Table of mean nearest-neighbour distance, formation energy and lattice parameter c for crystals of space group P-62m that contain boron

Each row of the table is one of 9 crystals of space group P-62m that contain boron. The columns hold mean nearest-neighbour distance, formation energy and lattice parameter c. These were obtained from calculations with MACE-MPA-0 in MACE.

| crystal | mean nearest-neighbour distance (Å) | formation energy (eV/atom) | c (Å) |
|---|---|---|---|
| Fe6Ge2B | 2.27 | -0.1467 | 2.86 |
| Ni6BAs2 | 2.23 | -0.2605 | 3.17 |
| VFeB | 2.15 | -0.5583 | 2.94 |
| HfMnB | 2.34 | -0.6064 | 3.31 |
| HfFeB | 2.32 | -0.6167 | 3.30 |
| Ni6BC2 | 2.01 | 0.1697 | 3.21 |
| TaFeB | 2.27 | -0.6130 | 3.20 |
| Ni6Si2B | 2.23 | -0.4870 | 2.82 |
| NbFeB | 2.27 | -0.5636 | 3.23 |

The data show an inverse tendency. A larger mean nearest-neighbour distance generally comes with a lower formation energy. Compare Fe6Ge2B with VFeB. The mean nearest-neighbour distance is 2.27 Å for Fe6Ge2B and 2.15 Å for VFeB, so it is larger for Fe6Ge2B. The formation energy is -0.1467 eV/atom for Fe6Ge2B and -0.5583 eV/atom for VFeB, which is higher for Fe6Ge2B. Of the crystals in the table, 3 contain nickel. Their mean formation energy is -0.1926 eV/atom. For the rest the mean is -0.5174 eV/atom. Going down the group in the series VFeB -0.5583 eV/atom, NbFeB -0.5636 eV/atom, TaFeB -0.6130 eV/atom, the formation energy decreases at every step. The highest formation energy in the table is that of Ni6BC2, 0.1697 eV/atom. The lowest is that of HfFeB, -0.6167 eV/atom.